# Calculated elastic constant C11 and mean nearest-neighbour distance for crystals of space group P6_3mc

For 9 crystals of space group P6_3mc, I calculated the elastic constant C11 and mean nearest-neighbour distance with rev-vdW-DF2 in VASP, and the results are in the table below. As for the mean atomic mass, that is taken from the formula rather than calculated.

| crystal | C11 (GPa) | mean atomic mass (u) | mean nearest-neighbour distance (Å) |
|---|---|---|---|
| PbSe | 50.00 | 143.1 | 2.830 |
| In2TeSe | 52.49 | 109.1 | 2.768 |
| LaTeCl | 61.49 | 100.7 | 3.012 |
| SnSe | 66.78 | 98.8 | 2.761 |
| GeSe | 96.99 | 75.8 | 2.577 |
| NbTeSe | 118.14 | 99.8 | 2.673 |
| ReTeS | 127.56 | 115.3 | 2.511 |
| TiS2 | 134.55 | 37.3 | 2.419 |
| MoTeS | 170.95 | 85.2 | 2.529 |

Crystals with a larger mean nearest-neighbour distance mostly have a lower elastic constant C11, though not in every case. LaTeCl doesn't follow this. Its mean nearest-neighbour distance is larger than that of PbSe (3.012 Å against 2.830 Å), yet its elastic constant C11, 61.49 GPa, is higher than the 50.00 GPa of PbSe. Each step down the group in GeSe 96.99 GPa, SnSe 66.78 GPa, PbSe 50.00 GPa gives a lower value of the elastic constant C11.